**Results for crystals that contain arsenic: volume per atom and formation energy**

Listed below are 17 crystals that contain arsenic together with their volume per atom and formation energy, as calculated with SevenNet-0 using SevenNet 0.13.0.

| crystal | volume per atom (Å³) | formation energy (eV/atom) |
|---|---|---|
| Ga3SbAsP (Cm) | 24.3 | -0.281 |
| CrFeAs (P-62m) | 13.0 | -0.182 |
| Ga2BAs3 (P3m1) | 19.9 | -0.080 |
| SmMn2AlAs (I4mm) | 17.1 | -0.484 |
| Al2In2SbAs2P (Pmm2) | 27.1 | -0.303 |
| TaNbAsP (Pm) | 17.0 | -0.742 |
| BaZnAsF (P4/nmm) | 22.1 | -1.909 |
| MoAs (NiAs type) | 16.5 | -0.238 |
| NiSiAs (half-Heusler) | 14.8 | -0.201 |
| AlGa3Sb2As2 (Pmm2) | 26.7 | -0.253 |
| GaIn2As3 (I-4m2) | 27.6 | -0.256 |
| AlNi4As3 (P-3m1) | 14.3 | -0.351 |
| Si2Sb3AsO14 (P3) | 14.8 | -1.533 |
| Sr3As4 (Fdd2) | 29.5 | -0.952 |
| AlBAs2 (C2/m) | 17.9 | -0.083 |
| Al2Ga2As3P (R3m) | 22.9 | -0.457 |
| Al4BSb2As3 (Imm2) | 23.3 | -0.179 |

The highest formation energy in the table belongs to Ga2BAs3 (-0.080 eV/atom), the lowest to BaZnAsF (-1.909 eV/atom). Knowing the formation energy of a crystal in this table gives no clear indication of its volume per atom.